Crystals that contain molybdenum: density, elastic constant C13, Poisson's ratio and volume per atom

This table covers 11 crystals that contain molybdenum. Its columns hold the density, elastic constant C13, Poisson's ratio and volume per atom, which we obtain from MACE-MPA-0 calculations in MACE.

```
crystal             density (g/cm³)  C13 (GPa)  Poisson's ratio  volume per atom (Å³)
WMoTe2O12 (P4/mmm)              5.4       16.9           0.2359                 14.09
Y6MoO12 (R-3)                   5.1       86.9           0.3065                 13.95
WMoSi2Ge2 (P4mm)                9.2       94.8           0.2048                 14.44
Al2CoMo (P4/mmm)                6.5      143.5           0.3256                 13.29
ZrTiMoN3 (I4mm)                 7.0      149.1           0.3206                 10.91
HfMoCN (P-6)                   10.5      154.6           0.3856                 11.89
Rh6WMo (P-6m2)                 13.0      197.2           0.2947                 14.34
Hf2Nb2MoC5 (R-3m)               9.9      206.3           0.2558                 11.68
Nb4MoCN4 (P3m1)                 8.2      230.6           0.3348                 10.89
TaMoN2 (P-3m1)                 12.0      244.7           0.3136                 10.52
CrMo2N3 (P-3m1)                 8.3      282.2           0.2987                  9.51
```

On the whole, the crystals with the higher elastic constant C13 have the smaller volume per atom. Compare Rh6WMo and Al2CoMo. The elastic constant C13 of Rh6WMo is higher, 197.2 GPa against 143.5 GPa, but its volume per atom is larger: 14.34 Å³ against 13.29 Å³. CrMo2N3 has the highest elastic constant C13 in the table, 282.2 GPa, and WMoTe2O12 has the lowest elastic constant C13, 16.9 GPa. The mean elastic constant C13 comes to 212.2 GPa for the 5 crystals that contain nitrogen, against 124.3 GPa for the rest.

These calculations do not show which of the crystals can actually be made, and some are known only on paper.